We calculated the maximum shift of a host atom, defect formation energy and maximum gap near the Fermi level of 7 point defects in crystals that contain selenium with PBE+D3(BJ), using VASP 6.6.1, and the results are listed below.

| crystal | crystal structure | defect | max. shift of a host atom (Å) | defect formation energy (eV) | max. gap near the Fermi level (eV) |
|---|---|---|---|---|---|
| W3Se2S4 | P3m1 | Se interstitial, cell of 37 atoms | 1.704 | 3.165 | 0.35 |
| Mo2Se3S | P-6m2 | Se vacancy (site 2 of 3), cell of 35 atoms | 0.037 | 2.929 | 0.36 |
| Hf2SeS3 | P3m1 | Se interstitial, cell of 25 atoms | 1.199 | 1.970 | 0.59 |
| Sb4Te4SeS | Pm | Cu interstitial, cell of 31 atoms | 0.343 | 0.889 | 0.39 |
| WMoSe2S2 | Cm | Mo-on-W antisite (next to 2 S and 4 Se), cell of 24 atoms | 0.006 | -0.334 | 0.75 |
| Mo2TeSe3 | Pmn2_1 | Te-on-Se antisite (site 2 of 3), cell of 24 atoms | 0.075 | 0.677 | 0.64 |
| WSe2 | P6_3/mmc | W interstitial, −3% biaxial strain in the (0001) plane, cell of 25 atoms | 1.020 | 6.231 | 0.29 |

The largest maximum gap near the Fermi level in the table belongs to the Mo-on-W antisite in WMoSe2S2 (0.75 eV). The smallest maximum gap near the Fermi level belongs to the W interstitial in WSe2 (0.29 eV). Crystals with a higher defect formation energy tend to have a smaller maximum gap near the Fermi level, though not in every case. Not every pair follows this. For the Se interstitial in Hf2SeS3 the defect formation energy is 1.970 eV and the maximum gap near the Fermi level is 0.59 eV. For the Cu interstitial in Sb4Te4SeS they are 0.889 eV and 0.39 eV. So the higher defect formation energy here comes with the larger maximum gap near the Fermi level. For the defect energies, atoms are exchanged with the pure elements, and the defects are neutral.